Calculated heat capacity at 300 K and Drude plasma energy for elemental crystals

For 8 elemental crystals we calculated the heat capacity at 300 K and Drude plasma energy with PBE, using Quantum ESPRESSO, and the results are collected in the table below.

```
crystal   isobaric heat capacity at 300 K (J/(K·mol of atoms))  Drude plasma energy (eV)
Ca (fcc)                                                  25.7                     4.234
Be (hcp)                                                  15.8                     5.634
Cr (bcc)                                                  22.8                     6.973
Pd (fcc)                                                  25.9                     7.022
Mo (bcc)                                                  23.9                     8.576
Ta (bcc)                                                  25.5                     8.745
Nb (bcc)                                                  25.2                     9.089
Al (fcc)                                                  24.1                    12.520
```

At one end of the range sits Pd, whose heat capacity at 300 K is 25.9 J/(K·mol of atoms), and at the other end sits Be, with 15.8 J/(K·mol of atoms). Sorting the crystals by Drude plasma energy gives no clear ordering of the heat capacity at 300 K.